Electron affinity, minimum direct gap and ionisation energy of films with (110) faces

The electron affinity, minimum direct gap and ionisation energy of 11 films with (110) faces are given below. Each value is a calculated result. The calculations used TPSS in VASP. All structures had been relaxed with PBEsol before this step.

```json
[
  {"crystal": "LiCl(110)", "crystal structure": "rock salt", "film": "14.3 Å", "electron affinity (eV)": 1.277, "minimum direct gap (eV)": 5.485, "ionisation energy (eV)": 6.8},
  {"crystal": "In3As2P(110)", "crystal structure": "C222_1", "film": "5.7 Å", "electron affinity (eV)": 3.415, "minimum direct gap (eV)": 1.330, "ionisation energy (eV)": 4.7},
  {"crystal": "CsCl(110)", "crystal structure": "CsCl type", "film": "11.5 Å", "electron affinity (eV)": 0.772, "minimum direct gap (eV)": 4.702, "ionisation energy (eV)": 5.5},
  {"crystal": "Pb2SeS(110)", "crystal structure": "P4/mmm", "film": "9.0 Å", "electron affinity (eV)": 3.566, "minimum direct gap (eV)": 0.706, "ionisation energy (eV)": 4.3},
  {"crystal": "ZrHfO4(110)", "crystal structure": "I4_1/a", "film": "3.6 Å", "electron affinity (eV)": 2.254, "minimum direct gap (eV)": 3.899, "ionisation energy (eV)": 6.1},
  {"crystal": "YN(110)", "crystal structure": "rock salt", "film": "6.9 Å", "electron affinity (eV)": 1.657, "minimum direct gap (eV)": 1.079, "ionisation energy (eV)": 2.7},
  {"crystal": "MgO(110)", "crystal structure": "–", "film": "12 Å, Mg at the surface", "electron affinity (eV)": 2.244, "minimum direct gap (eV)": 2.342, "ionisation energy (eV)": 4.6},
  {"crystal": "In2TeS(110)", "crystal structure": "Pmn2_1", "film": "7.8 Å", "electron affinity (eV)": 4.559, "minimum direct gap (eV)": 0.868, "ionisation energy (eV)": 5.4},
  {"crystal": "RbH(110)", "crystal structure": "rock salt", "film": "4.2 Å", "electron affinity (eV)": 0.714, "minimum direct gap (eV)": 3.029, "ionisation energy (eV)": 3.4},
  {"crystal": "AlSb(110)", "crystal structure": "zinc blende", "film": "4.4 Å", "electron affinity (eV)": 3.694, "minimum direct gap (eV)": 1.670, "ionisation energy (eV)": 5.2},
  {"crystal": "InAs(110)", "crystal structure": "zinc blende", "film": "10.8 Å", "electron affinity (eV)": 4.062, "minimum direct gap (eV)": 0.784, "ionisation energy (eV)": 4.8}
]
```

Of all crystals here, LiCl(110) has the largest minimum direct gap. Its value is 5.485 eV. The smallest minimum direct gap is that of Pb2SeS(110), at 0.706 eV. Crystals with a larger minimum direct gap mostly have a smaller electron affinity. This is a tendency, not a strict rule. LiCl(110) and RbH(110) go against this tendency. LiCl(110) has the larger minimum direct gap, 5.485 eV against 3.029 eV. Yet its electron affinity is larger, 1.277 eV against 0.714 eV. The 3 crystals that contain indium have a mean minimum direct gap of 0.994 eV. The remaining crystals average 2.864 eV.